## Crystals that contain molybdenum: formation energy, Fermi velocity and density

None of the values below were measured. The formation energy, Fermi velocity and density of these 16 crystals that contain molybdenum were calculated with r2SCAN in VASP. Unlike the other columns, the mean atomic mass needs no calculation, since the formula alone fixes it.

| crystal | formation energy (eV/atom) | mean atomic mass (u) | mean Fermi velocity (×10⁵ m/s) | density (g/cm³) |
|---|---|---|---|---|
| W3Mo (R-3m) | -0.004 | 161.87 | 8.26 | 17.102 |
| HfTaMo2 (P4/mmm) | -0.073 | 137.84 | 4.80 | 13.166 |
| CoIrMo2 (P3m1) | 0.131 | 110.76 | 3.99 | 12.869 |
| TaMo2 (Fmmm) | -0.090 | 124.28 | 7.77 | 12.589 |
| WMo3 (R-3m) | -0.001 | 117.92 | 7.98 | 12.421 |
| TaMoC2 (P4/mmm) | -0.305 | 75.23 | 7.06 | 11.580 |
| HfMoC2 (P-3m1) | -0.229 | 74.62 | 3.92 | 10.447 |
| TaMoSiC (R3m) | -0.209 | 79.25 | 3.90 | 9.707 |
| CuMo (R-3m) | 0.379 | 79.75 | 6.11 | 9.511 |
| HfMoSi2 (Pmm2) | -0.309 | 82.65 | 5.79 | 8.556 |
| AlMo3 (Fm-3m) | -0.015 | 78.71 | 4.62 | 8.520 |
| Mo2AsP (P-6m2) | -0.489 | 74.45 | 5.87 | 8.103 |
| ZrMoCN (P3m1) | -0.546 | 53.30 | 2.98 | 7.559 |
| TiMo (Cmme) | -0.010 | 71.91 | 3.04 | 7.342 |
| LiMoO2 (R-3m) | -2.054 | 33.72 | 6.82 | 6.282 |
| Al3Mo (I4/mmm) | -0.295 | 44.22 | 3.61 | 4.937 |

W3Mo tops the list for density with 17.102 g/cm³, while Al3Mo comes last with 4.937 g/cm³. Where the mean atomic mass is higher, the density is mostly higher too.

The tendency has exceptions, among them HfMoSi2 and TaMoC2. Although the mean atomic mass of HfMoSi2 is higher, at 82.65 u against 75.23 u, its density is lower: 8.556 g/cm³ against 11.580 g/cm³. Although the atoms of HfMoSi2 are heavier, it is the less dense of the two, because they take up more room: 16.040 Å³ per atom against 10.787 Å³ for TaMoC2.